## Crystals of space group P-6m2: density, formation energy and density of states near the Fermi level

The numbers below are calculated, not measured. They give density, formation energy and density of states near the Fermi level for 10 crystals of space group P-6m2, from LDA runs in CP2K 2026.2.

| crystal | density (g/cm³) | formation energy (eV/atom) | DOS within 0.2 eV of the Fermi level (states/eV per atom) |
|---|---|---|---|
| Cd4P2Se | 5.3 | −0.03 | 0.064 |
| In2CdSnO6 | 6.9 | −1.47 | 0.095 |
| ScIn2AsP2 | 4.3 | −0.24 | 0.130 |
| CaZnGeSb2 | 5.2 | −0.25 | 0.328 |
| Ti4AlSnC2 | 5.5 | −0.80 | 0.338 |
| Mg2MoN2Cl | 4.5 | −0.84 | 0.343 |
| Ga5Cd | 7.0 | 0.08 | 0.347 |
| Ti4AlInN2 | 5.7 | −1.43 | 0.469 |
| ScIn2BiP2 | 5.3 | 0.06 | 0.567 |
| La2Y2Si3 | 4.3 | −0.34 | 0.946 |

In2CdSnO6 has the lowest formation energy here, −1.47 eV/atom. At the other end is Ga5Cd, with 0.08 eV/atom. Sorting by density of states near the Fermi level doesn't put the formation energies in any clear order.

Volumes from LDA are usually a bit smaller than measured ones, and densities therefore a bit too high.